**Point defects in crystals that contain sulfur compared by change in volume per atom and distance to the site's neighbours**

We take 8 point defects in crystals that contain sulfur and compare their change in volume per atom and distance to the site's neighbours, calculated with rVV10 using the unnamed code.

| crystal | crystal structure | defect | change in volume (%) | mean distance to neighbours (Å) |
|---|---|---|---|---|
| GaS | P6_3/mmc | 25% Pb | 7.204 | 2.82 |
| HfS3 | P2_1/m | I-doped, cell of 32 atoms | 1.556 | 2.94 |
| NbMoS4 | P-6m2 | 2.78% Sb | 1.259 | 3.02 |
| ZrSnSe2S2 | P3m1 | Nb-doped, cell of 24 atoms | −0.006 | 2.59 |
| As2S3 | P2_1/c | 2.78% Br | −0.106 | 2.82 |
| PdSeS | P2_1/c | Br-doped, cell of 24 atoms | −0.934 | 2.70 |
| S | P3_221 | Li-doped, cell of 27 atoms | −0.981 | 2.52 |
| SnS2 | P6_3mc | Mn-doped, cell of 54 atoms | −1.127 | 2.42 |

As the change in volume per atom goes up, the distance to the site's neighbours mostly goes up with it. The trend fails for GaS with 25% Pb and NbMoS4 with 2.78% Sb. GaS with 25% Pb leads in change in volume per atom, 7.204 % to 1.259 %, and yet its distance to the site's neighbours of 2.82 Å is smaller than the 3.02 Å of NbMoS4 with 2.78% Sb. NbMoS4 with 2.78% Sb has the largest distance to the site's neighbours in the table, 3.02 Å, while Mn-doped SnS2 has the smallest, 2.42 Å.